Crystals of three elements: Young's modulus and maximum zone-centre phonon frequency without LO shift

Here we collect 10 crystals of three elements. For each one the table gives the Young's modulus and maximum zone-centre phonon frequency without LO shift, calculated with MACE-MPA-0 using MACE 0.3.16.

```
crystal    structure  Young's modulus (GPa)  max. phonon at Γ, no LO shift (cm⁻¹)
InCoSn2        P-6m2                  56.36                                 189.9
Zn2CuO3           Cm                  78.78                                 499.6
CoPdSn2         Pnnm                  86.34                                 201.5
CoAuSn2        P-3m1                 103.31                                 197.2
Fe3Cu3Sn2      P-6m2                 105.08                                 210.1
Al2CoPt         P3m1                 136.20                                 349.2
Hf3MoSi4          Pm                 223.30                                 366.6
HfNb5N6         C2/m                 259.56                                 586.8
Sc4Al3N7         R3m                 348.68                                 693.3
Ti4VN5          R-3m                 358.37                                 548.8
```

Crystals with a higher Young's modulus tend to have a higher maximum zone-centre phonon frequency without LO shift as well, though not in every case. An example that breaks the pattern: Fe3Cu3Sn2 (Young's modulus 105.08 GPa, maximum zone-centre phonon frequency without LO shift 210.1 cm⁻¹) and Zn2CuO3 (Young's modulus 78.78 GPa, maximum zone-centre phonon frequency without LO shift 499.6 cm⁻¹). Although the Young's modulus of Fe3Cu3Sn2 is higher, its maximum zone-centre phonon frequency without LO shift is lower. Among these crystals, Sc4Al3N7 has the highest maximum zone-centre phonon frequency without LO shift (693.3 cm⁻¹) and InCoSn2 the lowest (189.9 cm⁻¹).